**Results for tin-doped crystals that contain germanium: gap between filled and empty levels, distance to the site's neighbours and substitution energy**

For each of 15 tin-doped crystals that contain germanium, we calculated the gap between filled and empty levels, distance to the site's neighbours and substitution energy with PBEsol, using the unnamed code, and the results are collected in the table below.

```
crystal      crystal structure                      defect  gap between filled and empty levels (eV)  mean distance to neighbours (Å)  substitution energy (eV)
GeO2                  P4_12_12  Sn-doped, cell of 24 atoms                                     3.052                            1.947                       1.0
Sc2Ge2O7                  C2/m  Sn-doped, cell of 33 atoms                                     3.909                            1.948                       1.0
Mg2GeO4                 spinel  Sn-doped, cell of 56 atoms                                     3.000                            1.962                       0.7
ZnGeN2                  Pna2_1  Sn-doped, cell of 32 atoms                                     1.532                            2.039                       1.2
MgGeN2                  Pna2_1  Sn-doped, cell of 32 atoms                                     2.442                            2.044                       1.2
MgCoGeO4                  Imma  Sn-doped, cell of 28 atoms                                     0.453                            2.072                       0.5
Ag2GeS3                 Cmc2_1  Sn-doped, cell of 36 atoms                                     0.315                            2.430                       0.0
Si9Ge5                     R3m  Sn-doped, cell of 42 atoms                                     0.134                            2.548                       0.5
ZnAg2GeSe4                 I-4  Sn-doped, cell of 40 atoms                                     0.059                            2.562                      -0.2
SiGe9                      I-4  Sn-doped, cell of 40 atoms                                     0.119                            2.591                       0.2
ZnGeSb2                  I-42d  Sn-doped, cell of 32 atoms                                     0.000                            2.619                       0.3
Ge                    P4_32_12  Sn-doped, cell of 48 atoms                                     0.570                            2.634                       0.3
MgGeP2                   I-42d  Sn-doped, cell of 32 atoms                                     0.136                            2.701                       1.7
Al6Ge5                    R-3c  Sn-doped, cell of 44 atoms                                     0.000                            2.777                       0.7
Sc2Ge2Te4Se                 Cm  Sn-doped, cell of 36 atoms                                     0.000                            3.036                       2.8
```

If you sort the table by gap between filled and empty levels, you will find that a larger gap between filled and empty levels generally means a smaller distance to the site's neighbours. Sn-doped Ge and Sn-doped Si9Ge5 are an example that does not fit. Although the gap between filled and empty levels of Sn-doped Ge is larger (0.570 eV, versus 0.134 eV for Sn-doped Si9Ge5), its distance to the site's neighbours is larger (2.634 Å, versus 2.548 Å). Another exception is found with Sn-doped MgGeP2 and Sn-doped ZnAg2GeSe4. Sn-doped MgGeP2 has the larger gap between filled and empty levels of the two (0.136 eV against 0.059 eV), yet its distance to the site's neighbours is larger than that of Sn-doped ZnAg2GeSe4 (2.701 Å against 2.562 Å). The 4 crystals that contain oxygen have a mean gap between filled and empty levels of 2.603 eV, while the rest average 0.482 eV. We treat every defect as neutral, and the defect energies assume that atoms are exchanged with the pure elements.